The table lists the mean nearest-neighbour distance and density of states at the Fermi level of 8 crystals that contain cobalt, calculated with PBEsol in the unnamed plane-wave code. The mean atomic mass in the table is not a calculated result but follows directly from the formula.

| crystal | mean atomic mass (u) | mean nearest-neighbour distance (Å) | DOS at the Fermi level (states/eV per atom) |
|---|---|---|---|
| CoNi3Ge4 (R3) | 65.69 | 2.4054 | 0.588 |
| CoNiPt2Si4 (Pm) | 77.52 | 2.3146 | 0.291 |
| Hf2CoNi3Si4 (Cm) | 70.43 | 2.3538 | 0.716 |
| V4CoRu (P4/mmm) | 60.63 | 2.4037 | 1.569 |
| Pr2TiCoO6 (Fm-3m) | 48.46 | 2.0445 | 2.008 |
| CoIr3Si4 (Pm) | 93.49 | 2.3531 | 0.433 |
| La2TiCoO6 (Fm-3m) | 48.06 | 2.0808 | 0.213 |
| CoNi3Sn4 (R3) | 88.73 | 2.6143 | 0.565 |

Among these crystals, the density of states at the Fermi level is highest for Pr2TiCoO6 (2.008 states/eV per atom) and lowest for La2TiCoO6 (0.213 states/eV per atom). For these crystals, knowing the density of states at the Fermi level says little about the mean atomic mass.